**Table of electronic permittivity and minimum direct gap for crystals of three elements**

Table lists 12 crystals of three elements with electronic permittivity and minimum direct gap, calculated with PBE in Quantum ESPRESSO. Input structures: relaxed with LDA. Note on mean atomic mass: derived from the formula only.

\begin{tabular}{lrrr}
\hline
crystal & electronic relative permittivity & minimum direct gap (eV) & mean atomic mass (u) \\
\hline
Na3ClO (Pm-3m) & 2.9 & 2.3 & 24.1 \\
HfSiO4 (I-4m2) & 3.8 & 4.2 & 45.1 \\
CaZnO2 (P3m1) & 4.1 & 1.8 & 34.4 \\
CaTiO3 (P4mm) & 5.5 & 2.9 & 27.2 \\
KNbO3 (P4mm) & 5.9 & 2.5 & 36.0 \\
Al3InN4 (Pm-3m) & 5.9 & 3.5 & 31.5 \\
ScAlN2 (P-6m2) & 6.1 & 2.0 & 25.0 \\
SrTiO3 (P4mm) & 6.2 & 2.3 & 36.7 \\
BaTiO3 (P4mm) & 6.3 & 2.1 & 46.6 \\
ScInN2 (P3m1) & 6.7 & 1.6 & 46.9 \\
PbTiO3 (P4mm) & 7.4 & 1.9 & 60.6 \\
Zr2SN2 (P6\_3/mmc) & 9.6 & 1.6 & 48.5 \\
\hline
\end{tabular}

Of all entries, Zr2SN2 has the highest electronic permittivity and Na3ClO the lowest (9.6 and 2.9). Crystals with a higher mean atomic mass mostly have a higher electronic permittivity as well. Counterexample: mean atomic mass of HfSiO4 is higher than that of ScAlN2 (45.1 u, 25.0 u), yet the electronic permittivity of HfSiO4 is lower (3.8, 6.1). CaTiO3 5.5, SrTiO3 6.2, BaTiO3 6.3. Electronic permittivity increases with each step down the group. Crystals that contain nitrogen: 4, mean electronic permittivity 7.1. All others: mean 5.3.